Table of minimum direct gap, ionisation energy and electron affinity for films that contain aluminium

The table below lists minimum direct gap, ionisation energy and electron affinity for 15 films that contain aluminium. All values were calculated at the PBE+D3(BJ) level with CP2K. Geometry relaxation had been carried out with PBEsol and was not repeated here.

```
crystal             crystal structure    film  minimum direct gap (eV)  ionisation energy (eV)  electron affinity (eV)
AlGaO3(11-20)                     R3c   4.9 Å                    2.048                     6.9                    4.85
Al2InP3(010)                     Imm2  17.8 Å                    1.650                     5.6                    4.55
Al2GaInO6(10-10)                P-3m1   8.2 Å                    1.823                     6.2                    4.45
AlInP2(010)                        Cm   6.0 Å                    1.292                     5.6                    4.36
AlInO3(100)                      C2/m   6.3 Å                    2.674                     6.8                    4.19
AlGaInP3(010)                    Imm2   7.9 Å                    1.603                     5.4                    4.15
AlInB2Sb4(010)                     Cm   4.0 Å                    1.043                     5.0                    4.05
AlCuSe2(110)                    I-42d   7.9 Å                    1.570                     5.3                    4.03
AlGaS3(010)                        Cm   5.4 Å                    1.716                     5.7                    4.02
Al2O3(001)                       C2/m  10.9 Å                    2.816                     6.8                    3.96
AlGaB2N4(010)                      Cm   4.2 Å                    1.542                     5.5                    3.93
AlGa4AsP4(100)                   Imm2   3.9 Å                    1.780                     5.6                    3.83
AlGa4P5(100)                    I-4m2   3.9 Å                    2.044                     5.7                    3.75
Al2Ga2InSb5(11-20)                R3m   4.4 Å                    1.402                     4.9                    3.74
GaAlN2(010)                    Pmc2_1   5.4 Å                    2.571                     5.8                    3.44
```

- There is a tendency for the minimum direct gap to be larger in crystals whose ionisation energy is higher, with some exceptions.
- A counterexample is AlInP2(010) against AlGaInP3(010): its ionisation energy is higher (5.6 eV against 5.4 eV), but its minimum direct gap of 1.292 eV is smaller than the 1.603 eV of AlGaInP3(010).
- Averaged over the 4 crystals that contain oxygen, the minimum direct gap is 2.340 eV, against 1.656 eV for the remaining crystals.